The values in the table are the surface energy and mean nearest-neighbour distance of 8 films that contain germanium, each calculated with PET-OMat-S in UPET.

| crystal | crystal structure | film | surface energy (J/m²) | mean nearest-neighbour distance (Å) |
|---|---|---|---|---|
| SiGePbC(11-20) | R3m | 7.6 Å | 0.790 | 2.05 |
| Ni2SiGe(010) | Pmc2_1 | 17.3 Å | 1.783 | 2.31 |
| Ni2Ge(10-10) | P6_3/mmc | 6.9 Å | 1.593 | 2.37 |
| NiRuGe2(100) | P2_1 | 14.3 Å | 1.326 | 2.44 |
| WSiGe(100) | I4mm | 8.1 Å | 2.165 | 2.60 |
| Zr2Si3Ge(100) | C2 | 6.7 Å | 1.559 | 2.61 |
| WMoSi2Ge2(100) | C2/m | 16.0 Å | 1.618 | 2.62 |
| Ca2Ge(010) | Pnma | 7.2 Å | 0.713 | 2.91 |

In this table, the mean nearest-neighbour distance and the surface energy showed no clear relation to each other.